## Computed band gaps for a set of crystals of space group P-31m

For 9 crystals of space group P-31m, the band gaps were computed with PBE. The program used was FLEUR. The table summarises the results. Only the mean atomic mass is not a calculated quantity here, as it follows from the formula.

```
crystal     mean atomic mass (u)  band gap (eV)
Ta2N                      125.30           0.00
HfW5N6                     98.48           0.00
HfTa5N6                    97.27           0.00
Nb2N                       66.61           0.00
BaSb2O6                    52.98           2.91
HgAs2O6                    49.60           0.68
SrSb2O6                    47.46           2.82
CaSb2O6                    42.18           2.73
Sc6Ga2InN9                 36.11           0.94
```

The series CaSb2O6 2.73 eV, SrSb2O6 2.82 eV, BaSb2O6 2.91 eV is instructive. Only one element changes, moving down a group of the periodic table, and the band gap rises at every step. When we compare mean atomic mass and band gap, we find that they tend to move in opposite directions: a higher mean atomic mass mostly goes with a smaller band gap. Not every crystal fits this picture. For BaSb2O6 the mean atomic mass is 52.98 u, which is higher than the 36.11 u of Sc6Ga2InN9, but for Sc6Ga2InN9 the band gap is 0.94 eV, and that of BaSb2O6, 2.91 eV, is larger.